## Crystals that contain molybdenum: calculated degree of spin polarisation near the Fermi level, density of states near the Fermi level and maximum atomic spin moment

The following table summarizes calculated degree of spin polarisation near the Fermi level, density of states near the Fermi level and maximum atomic spin moment for 6 crystals that contain molybdenum. The calculations employed vdW-DF-cx as implemented in SIESTA. All calculations were performed on structures previously relaxed at the PBEsol level. The mean atomic mass requires no calculation and is obtained from the chemical formula.

| crystal | degree of spin polarisation (%) | DOS within 0.2 eV of the Fermi level (states/eV per atom) | max. spin moment of an atom (μB) | mean atomic mass (u) |
|---|---|---|---|---|
| Zr2TiMoN4 (P3m1) | 0.85 | 0.68 | 0.1 | 47.79 |
| FeMoB (P-62m) | 4.43 | 0.56 | 1.1 | 54.20 |
| CrMo2N (P6_3/mmc) | 13.18 | 1.08 | 0.9 | 64.48 |
| Co2RhMo (P3m1) | 18.90 | 1.14 | 1.6 | 79.18 |
| Co2MoGe (Heusler) | 35.08 | 1.77 | 0.7 | 71.61 |
| Rb2HgMoF6 (Fm-3m) | 100.00 | 0.76 | 1.5 | 58.15 |

Crystals with a higher density of states near the Fermi level tend to have a higher mean atomic mass. One departure from the trend concerns Zr2TiMoN4 and FeMoB: the density of states near the Fermi level of Zr2TiMoN4 is higher (0.68 states/eV per atom versus 0.56 states/eV per atom), yet its mean atomic mass (47.79 u) is lower than that of FeMoB (54.20 u). The density of states near the Fermi level ranges from 0.56 states/eV per atom for FeMoB to 1.77 states/eV per atom for Co2MoGe.